We ran RPBE calculations in GPAW for 9 crystals of four elements and report their minimum direct gaps in the following table. Before these calculations, the structures had been relaxed with PBEsol. Keep in mind that the mean atomic mass comes from the formula alone, not from the calculations.

```
crystal	minimum direct gap (eV)	mean atomic mass (u)
NaScZr2O6 (I-42m)	3.295	34.64
Ge2Bi2Te4Se (Cm)	0.300	128.07
ZrTiPb2O6 (Fm-3m)	2.543	64.95
Sr2ZrHfO6 (I4/m)	4.057	54.09
BaCaZr2O6 (Amm2)	3.785	45.59
AlInAsP (R3m)	0.927	61.92
Mg2HfTiO6 (R3)	3.936	37.10
Sn2PbTe2Se (P3m1)	0.185	129.80
ZrTiPb2O6 (Amm2)	2.309	64.95
```

Of all entries, Sr2ZrHfO6 has the largest minimum direct gap (4.057 eV), while Sn2PbTe2Se has the smallest (0.185 eV). In most cases, the crystal with the larger minimum direct gap has the lower mean atomic mass. An example that does not fit is Sr2ZrHfO6, whose minimum direct gap (4.057 eV) is larger than that of NaScZr2O6 (3.295 eV), although its mean atomic mass (54.09 u) is higher than that of NaScZr2O6 (34.64 u).